Calculated maximum zone-centre phonon frequency without LO shift and Young's modulus of crystals that contain phosphorus

The table lists the maximum zone-centre phonon frequency without LO shift and Young's modulus of 10 crystals that contain phosphorus, as calculated with PBE in VASP.

| crystal | structure | max. phonon at Γ, no LO shift (cm⁻¹) | Young's modulus (GPa) |
|---|---|---|---|
| Hg2PbP2 | P-4m2 | 180.30 | 40.00 |
| In4SbP3 | P3m1 | 303.27 | 62.46 |
| In3As2P | I-4m2 | 283.60 | 68.50 |
| AlInSbP | Pmm2 | 346.83 | 73.68 |
| In5AsP4 | R3m | 315.47 | 76.42 |
| LiBeP | P4/nmm | 619.17 | 105.43 |
| SrLi2MgP2O8 | P-3 | 1051.01 | 132.33 |
| InBP2 | P-4m2 | 627.93 | 138.14 |
| VCoP2 | P6_3/mmc | 373.57 | 238.19 |
| NbP | WC type | 359.37 | 282.79 |

With 1051.01 cm⁻¹, the maximum zone-centre phonon frequency without LO shift of SrLi2MgP2O8 is the highest in the table. That of Hg2PbP2, 180.30 cm⁻¹, is the lowest. In most cases, the Young's modulus is higher where the maximum zone-centre phonon frequency without LO shift is higher. One departure is seen for SrLi2MgP2O8, whose maximum zone-centre phonon frequency without LO shift of 1051.01 cm⁻¹ is higher than the 359.37 cm⁻¹ of NbP, while its Young's modulus of 132.33 GPa is lower than the 282.79 GPa of NbP.